The table below lists the formation energy and elastic constant C44 of 18 crystals that contain bromine, all calculated with MACE-MPA-0 in MACE.

| crystal | structure | formation energy (eV/atom) | C44 (GPa) |
|---|---|---|---|
| Co2BrN | P3m1 | 0.0999 | 17.0 |
| Ta4CBr | P4mm | −0.0933 | 26.1 |
| Cd2AsBr | R-3m | −0.3565 | 3.2 |
| Mg2PBr | R-3m | −0.9657 | 10.4 |
| Na3CuBr4 | P-43m | −1.3136 | 3.4 |
| KScPBr | R3m | −1.3329 | 15.8 |
| Li3Ag2BrCl4 | R3m | −1.3477 | 4.3 |
| KBa2BrO6 | Fm-3m | −1.4310 | 25.5 |
| Ba2NaBrO6 | Fm-3m | −1.4941 | 41.6 |
| Cs2Rb2Br2O | I4/mmm | −1.5115 | 3.1 |
| Ba2LiBrO6 | Fm-3m | −1.5367 | 60.5 |
| Rb2Li2Br2O | I4/mmm | −1.5670 | 7.3 |
| Y2PBr3 | P4/mmm | −1.6017 | 10.9 |
| Na3LiBr4 | P-43m | −1.6515 | 4.5 |
| Rb3I2Br | P-3m1 | −1.7195 | 7.0 |
| K3IBr2 | P-3m1 | −1.7958 | 8.3 |
| Cs2BrCl | P4/mmm | −1.9477 | 3.6 |
| CsLuBr2Cl2 | R3m | −2.0515 | 9.9 |

Across these crystals, the formation energy showed no clear dependence on the elastic constant C44. The mean elastic constant C44 was 42.5 GPa among the 3 crystals that contain barium and 9.0 GPa among the rest.